With PET-OMat-S in UPET, the formation energy and volume per atom were calculated for 8 crystals of space group P-62m that contain phosphorus, and the table collects the results.

| crystal | formation energy (eV/atom) | volume per atom (Å³) |
|---|---|---|
| Zr3P2S3 | -1.17 | 20.1 |
| Hf3P2S3 | -1.13 | 19.6 |
| TiRuP | -1.02 | 13.8 |
| Ti3P2S3 | -0.88 | 17.0 |
| FeCoP | -0.53 | 10.9 |
| Fe2P | -0.48 | 11.0 |
| Mn3Pd3AsP2 | -0.34 | 14.9 |
| Ni6Sn2P | -0.29 | 13.4 |

The volume per atom and the formation energy tend to move in opposite directions across the table. A counterexample is Mn3Pd3AsP2, whose volume per atom of 14.9 Å³ is larger than the 10.9 Å³ of FeCoP, while its formation energy, -0.34 eV/atom, is higher than the -0.53 eV/atom found for FeCoP. The mean volume per atom is 18.9 Å³ for the 3 crystals that contain sulfur and 12.8 Å³ for all others. The volume per atom follows no single direction in the series Ti3P2S3 17.0 Å³, Zr3P2S3 20.1 Å³, Hf3P2S3 19.6 Å³, where one element moves down its group.